I calculated the electron affinity and ionisation energy for 13 films that contain phosphorus with HSE06, using VASP, and list the results below. The crystal structures were relaxed beforehand with PBE.

```json
[
  {"crystal": "K3P(0001)", "crystal structure": "P6_3/mmc", "film": "5.1 Å", "electron affinity (eV)": 1.66, "ionisation energy (eV)": 2.32},
  {"crystal": "AlInAsP(11-20)", "crystal structure": "R3m", "film": "12.4 Å", "electron affinity (eV)": 3.81, "ionisation energy (eV)": 5.50},
  {"crystal": "Al3As2P(11-20)", "crystal structure": "P3m1", "film": "4.0 Å", "electron affinity (eV)": 3.46, "ionisation energy (eV)": 6.25},
  {"crystal": "GaInP2(11-20)", "crystal structure": "P3m1", "film": "6.1 Å", "electron affinity (eV)": 4.16, "ionisation energy (eV)": 5.95},
  {"crystal": "B6As2PN3(10-10)", "crystal structure": "P31m", "film": "13.4 Å", "electron affinity (eV)": 3.57, "ionisation energy (eV)": 4.54},
  {"crystal": "Al2PN(11-20)", "crystal structure": "R3m", "film": "3.4 Å", "electron affinity (eV)": 2.90, "ionisation energy (eV)": 6.46},
  {"crystal": "In3AsP2(100)", "crystal structure": "I-4m2", "film": "8.5 Å", "electron affinity (eV)": 3.80, "ionisation energy (eV)": 5.49},
  {"crystal": "Al2AsP(11-20)", "crystal structure": "R3m", "film": "6.0 Å", "electron affinity (eV)": 4.92, "ionisation energy (eV)": 5.90},
  {"crystal": "AlP(10-10)", "crystal structure": "wurtzite", "film": "6.7 Å", "electron affinity (eV)": 3.65, "ionisation energy (eV)": 6.24},
  {"crystal": "In2SbP(11-20)", "crystal structure": "P3m1", "film": "8.9 Å", "electron affinity (eV)": 3.74, "ionisation energy (eV)": 5.29},
  {"crystal": "B2PN(11-20)", "crystal structure": "P3m1", "film": "4.3 Å", "electron affinity (eV)": 4.88, "ionisation energy (eV)": 5.96},
  {"crystal": "GaIn2As2P(11-20)", "crystal structure": "P3m1", "film": "8.4 Å", "electron affinity (eV)": 3.76, "ionisation energy (eV)": 5.48},
  {"crystal": "Ga2SbP(100)", "crystal structure": "Pmn2_1", "film": "8.3 Å", "electron affinity (eV)": 3.60, "ionisation energy (eV)": 5.49}
]
```

Al2AsP(11-20) has the largest electron affinity in the table, at 4.92 eV, and K3P(0001) the smallest, at 1.66 eV. For these crystals, ionisation energy and electron affinity appear unrelated.